## A table of static permittivity, band gap and birefringence for crystals of space group P3_121

Here are the static permittivity, band gap and birefringence I calculated for 6 crystals of space group P3_121, using LDA as implemented in VASP.

| crystal | static relative permittivity | band gap (eV) | birefringence, extraordinary less ordinary index |
|---|---|---|---|
| HfO2 | 4.39 | 4.35 | 0.022 |
| SiO2 | 4.73 | 5.76 | 0.009 |
| AlPO4 | 4.78 | 5.73 | 0.010 |
| BPO4 | 5.70 | 7.24 | 0.018 |
| GaPO4 | 5.94 | 4.70 | 0.020 |
| TiO2 | 7.75 | 3.42 | 0.038 |

No crystal in the table has a band gap above that of BPO4, which is 7.24 eV, or below that of TiO2, which is 3.42 eV. The band gap and the birefringence broadly run against each other here, so that a larger band gap usually comes with a lower birefringence.

An example that does not follow the pattern is BPO4, whose band gap of 7.24 eV exceeds the 5.76 eV of SiO2, while the birefringence of BPO4 (0.018) is higher than that of SiO2 (0.009). With each step down the group for the one element that changes, the band gap decreases, as the series BPO4 7.24 eV, AlPO4 5.73 eV, GaPO4 4.70 eV shows.